Summary of band gaps across crystals that contain selenium

I've put the band gaps of 11 crystals that contain selenium into the table below. The figures come from PBE0@PBE calculations run in GPAW 26.7.0. I should mention that the crystal structures were relaxed beforehand with LDA, not with the method used here. Just to be clear, the mean atomic masses are not computed results but are simply derived from the formulae.

| crystal | structure | mean atomic mass (u) | band gap (eV) |
|---|---|---|---|
| Li2Bi2Se3S | Imm2 | 87.60 | 1.231 |
| Hg2GeSe4 | I-4 | 112.81 | 1.728 |
| Hg2GeSe4 | I-42m | 112.81 | 1.906 |
| YInAg2Se4 | I-4 | 91.92 | 2.679 |
| Zn6Te3SeS2 | Cm | 76.51 | 2.782 |
| K2SeO | P6_3mc | 43.29 | 2.953 |
| SiGe3Se4S4 | P1 | 57.51 | 2.996 |
| GeSe2 | Fdd2 | 76.86 | 3.021 |
| ZnSe | wurtzite | 72.18 | 3.286 |
| Zn2SeS | R3m | 60.45 | 3.469 |
| MgZnSe2 | P6_3mc | 61.91 | 3.541 |

The band gap is largest for MgZnSe2, at 3.541 eV, and smallest for Li2Bi2Se3S, at 1.231 eV. There is a general tendency for the mean atomic mass to be lower where the band gap is larger. Take ZnSe and K2SeO, which do not fit: the band gap of ZnSe is larger (3.286 eV, against 2.953 eV for K2SeO), whilst its mean atomic mass is higher (72.18 u, against 43.29 u). The same happens with Hg2GeSe4 (I-42m) and Li2Bi2Se3S. Hg2GeSe4 (I-42m) has the larger band gap, at 1.906 eV compared with 1.231 eV, and yet its mean atomic mass is higher, at 112.81 u compared with 87.60 u for Li2Bi2Se3S. The mean band gap is 3.269 eV for the 4 crystals that contain zinc and 2.359 eV for all the others. It is worth keeping in mind that some of these crystals exist only on paper, and calculations of this sort don't reveal which can be made.